## Computed Fermi velocity and net spin moment per atom of crystals of three elements

The table lists the Fermi velocity and net spin moment per atom of 12 crystals of three elements, calculated with LDA in FLEUR. The geometries used here come from an earlier relaxation with r2SCAN.

| crystal | structure | mean Fermi velocity (×10⁵ m/s) | net moment per atom (μB) |
|---|---|---|---|
| CoNiSe2 | R-3m | 1.794 | 0.1 |
| NbCo2Pt | Heusler | 1.975 | 0.2 |
| TiAlFe2 | Heusler | 2.108 | 0.2 |
| NiPt2Rh | P3m1 | 2.549 | 0.4 |
| NbAlCo2 | Heusler | 2.192 | 0.4 |
| NbCo2Ir | Heusler | 1.634 | 0.5 |
| MgCoO2 | R-3m | 1.094 | 0.8 |
| CoNiPt2 | P3m1 | 3.074 | 0.8 |
| FeNiPt2 | P3m1 | 3.493 | 1.0 |
| Co2NiPt | Pmmm | 2.790 | 1.1 |
| Fe2NiPt | Pmmm | 3.588 | 1.6 |
| Cr2SbTe | P-6m2 | 3.311 | 1.6 |

- In most pairs of crystals, the one whose Fermi velocity is higher also has the larger net spin moment per atom.
- One departure from the trend concerns TiAlFe2 and MgCoO2. The Fermi velocity is 2.108 ×10⁵ m/s for TiAlFe2 and 1.094 ×10⁵ m/s for MgCoO2, while the net spin moment per atom is 0.2 μB and 0.8 μB respectively, so the net spin moment per atom of TiAlFe2 is smaller.
- Likewise, NbCo2Pt and NbCo2Ir do not follow the pattern. With 1.975 ×10⁵ m/s, NbCo2Pt has the higher Fermi velocity of the two, compared with 1.634 ×10⁵ m/s for NbCo2Ir, yet the net spin moment per atom of NbCo2Pt (0.2 μB) is smaller than that of NbCo2Ir (0.5 μB).
- The 7 crystals that contain cobalt have a mean Fermi velocity of 2.079 ×10⁵ m/s. For the others, the mean is 3.010 ×10⁵ m/s.